**A look at band gap and mean nearest-neighbour distance in crystals that contain nitrogen**

The table below lists the band gap and mean nearest-neighbour distance of 6 crystals that contain nitrogen, all calculated with PBEsol in Quantum ESPRESSO.

| crystal | band gap (eV) | mean nearest-neighbour distance (Å) |
|---|---|---|
| Ba3AgN (P6_3/mmc) | 0.0 | 2.88 |
| ZrHf2C2N (I4mm) | 0.0 | 2.28 |
| Y3Sc2GaN6 (P2/m) | 0.3 | 2.23 |
| Hf4N3 (I4/mmm) | 0.0 | 2.21 |
| Al3Si6N11 (P4bm) | 1.2 | 1.76 |
| AlB3N4 (Pm) | 2.6 | 1.54 |

Where the mean nearest-neighbour distance is larger, the band gap is mostly smaller. Not every pair fits. With a mean nearest-neighbour distance of 2.23 Å, Y3Sc2GaN6 is ahead of Hf4N3 at 2.21 Å, but its band gap of 0.3 eV is larger than the 0.0 eV of Hf4N3.